### The minimum direct gaps of crystals of space group R3m

Calculations with HSE06@PBE in GPAW gave the minimum direct gaps of 7 crystals of space group R3m, which are collected in the table below. These calculations were based on structures that had earlier been relaxed with PBEsol. The mean atomic mass did not come from the calculations. It was obtained directly from the formula of each crystal.

| crystal | mean atomic mass (u) | minimum direct gap (eV) |
|---|---|---|
| ZnAl3GaCdO8 | 32.6 | 4.559 |
| CaHfO2F2 | 48.1 | 6.554 |
| RbIO3 | 52.1 | 3.440 |
| MgHgS2 | 72.3 | 1.710 |
| MgHgSe2 | 95.7 | 1.078 |
| MgHgTeSe | 107.9 | 1.017 |
| MgHgTe2 | 120.0 | 0.998 |

Of the crystals in the table, CaHfO2F2 had the largest minimum direct gap, at 6.554 eV, and MgHgTe2 the smallest, at 0.998 eV. The mean atomic mass and the minimum direct gap generally moved in opposite directions: a higher mean atomic mass mostly went with a smaller minimum direct gap. This tendency did not hold for CaHfO2F2 and ZnAl3GaCdO8. Although CaHfO2F2 had the higher mean atomic mass (48.1 u against 32.6 u), its minimum direct gap of 6.554 eV was larger than the 4.559 eV of ZnAl3GaCdO8. The 3 crystals that contain oxygen had a mean minimum direct gap of 4.851 eV, compared with 1.201 eV for the others. It should be kept in mind that calculations of this kind did not establish that each crystal could be prepared, and some existed only in theory.